**Minimum direct gap and effective hole mass across a set of crystals that contain zirconium**

The table below gives the minimum direct gap and effective hole mass of 9 crystals that contain zirconium, calculated with PBE in VASP. Keep in mind that the structures were not relaxed with the same method: the relaxation was done with PBEsol. The mean atomic mass in the table is not a calculated result. It follows directly from the chemical formula.

```
crystal     structure  minimum direct gap (eV)  hole mass (mₑ)  mean atomic mass (u)
MgZrO3           Pnma                    4.087           0.882                    33
ZrTiO4         P2_1/m                    3.358           2.034                    34
ZrSiC2             Cm                    0.464           0.524                    36
ZrGeO3           Pnma                    2.220           1.725                    42
ZrHf2Si3N8         P1                    2.691           1.599                    46
MgZrTa2O8          P2                    3.911           2.198                    50
CaZr2PbO6        Amm2                    3.386           0.720                    53
ZrHf2TiS8         I-4                    0.685           0.509                    63
Cs2ZrI3Cl3        R3m                    2.095           0.706                    94
```

Of all the crystals listed, MgZrO3 has the largest minimum direct gap (4.087 eV) and ZrSiC2 the smallest (0.464 eV). On the whole, minimum direct gap and effective hole mass move in the same direction here. Crystals with a larger minimum direct gap mostly show a larger effective hole mass. A counterexample is MgZrO3, which has a larger minimum direct gap than ZrTiO4 (4.087 eV against 3.358 eV) and still an effective hole mass that is smaller (0.882 mₑ against 2.034 mₑ). ZrTiO4 and CaZr2PbO6 have nearly the same minimum direct gap, 3.358 eV and 3.386 eV, but clearly different effective hole masses: 2.034 mₑ and 0.720 mₑ. It helps to group the crystals. Those that contain oxygen, 5 in all, have a mean minimum direct gap of 3.392 eV, while the others come to 1.484 eV.

It is worth remembering that these calculations do not settle whether the crystals can be made. Several of them may exist only on paper.